### Calculated gap between filled and empty levels and outward shift of the neighbours of point defects in crystals that contain sulfur

For 10 point defects in crystals that contain sulfur, the table gives the gap between filled and empty levels and outward shift of the neighbours, as calculated with PBE+D3(BJ) in the unnamed code.

```
crystal     crystal structure                                             defect  gap between filled and empty levels (eV)  mean outward shift of neighbours (Å)
TiSnS4                  P-3m1                       Ti vacancy, cell of 23 atoms                                      0.96                                  0.05
SnS2                   P6_3mc                 S-on-Sn antisite, cell of 24 atoms                                      0.94                                 -0.08
PtSnS4                   P2/m                 S-on-Pt antisite, cell of 24 atoms                                      0.77                                  0.08
Ga3InS4                  P3m1          S vacancy (site 2 of 4), cell of 31 atoms                                      0.48                                 -0.15
AsPS3                  P2_1/c    P-on-S antisite (site 2 of 3), cell of 40 atoms                                      0.32                                 -0.09
Bi4Te3S3                 P2/m   S-on-Te antisite (3-fold site), cell of 30 atoms                                      0.29                                 -0.03
BiSb3Te4S2                R3m  Bi-on-Te antisite (site 3 of 4), cell of 30 atoms                                      0.00                                 -0.03
Sb2Te2S                   R3m   S-on-Sb antisite (3-fold site), cell of 35 atoms                                      0.00                                  0.18
BiSbS3                 P2_1/m                 S-on-Sb antisite, cell of 30 atoms                                      0.00                                  0.02
MoS2                 P6_3/mmc                 S-on-Mo antisite, cell of 24 atoms                                      0.00                                  0.02
```

For the 3 crystals that contain tin, the gap between filled and empty levels averages 0.89 eV. For the remaining crystals it averages 0.16 eV. Sorting by gap between filled and empty levels gives no clear order in the outward shift of the neighbours.